We calculated the effective hole mass and minimum direct gap of 13 crystals of three elements with PW91 in GPAW. The results are collected in the table below. All structures had first been relaxed with PBEsol. The properties were then calculated with another method. The column with the mean atomic mass was not calculated. It is obtained from the formula of each crystal.

```
crystal	structure	hole mass (mₑ)	minimum direct gap (eV)	mean atomic mass (u)
Si3GeO8	P3	1.834	4.995	23.7
Si3GeO8	C2	2.354	4.905	23.7
ZnCO3	R-3c	1.671	4.662	25.1
Li2HCl	R-3m	0.785	4.104	12.6
Li4TeO5	P-1	2.357	3.075	23.5
Li2CuCl3	P-3m1	2.823	2.252	30.6
Al2AsP	R3m	0.283	2.236	40.0
YNbO4	P-4m2	1.395	2.143	41.0
LiYTe2	R-3m	0.370	2.014	87.8
Zn4SeS3	P-43m	0.331	1.886	54.6
Ga3AsP2	P3m1	0.171	1.264	57.7
Zn6Te5Se	C2	0.199	1.236	92.4
Pb2SeS	P3m1	0.262	1.161	131.4
```

The effective hole mass is largest for Li2CuCl3, at 2.823 mₑ, and smallest for Ga3AsP2, at 0.171 mₑ. In general, the effective hole mass is larger where the minimum direct gap is larger, although there are exceptions. The tendency does not hold for Si3GeO8 (P3) and Li2CuCl3. For Si3GeO8 (P3), the minimum direct gap is 4.995 eV and the effective hole mass is 1.834 mₑ. For Li2CuCl3, they are 2.252 eV and 2.823 mₑ. So Si3GeO8 (P3) has the larger minimum direct gap but the smaller effective hole mass. Averaged over the 5 crystals that contain oxygen, the effective hole mass is 1.922 mₑ. Averaged over the rest, it is 0.653 mₑ. Although Li2CuCl3 and Al2AsP are almost equal in minimum direct gap (2.252 eV, 2.236 eV), they differ clearly in effective hole mass (2.823 mₑ, 0.283 mₑ).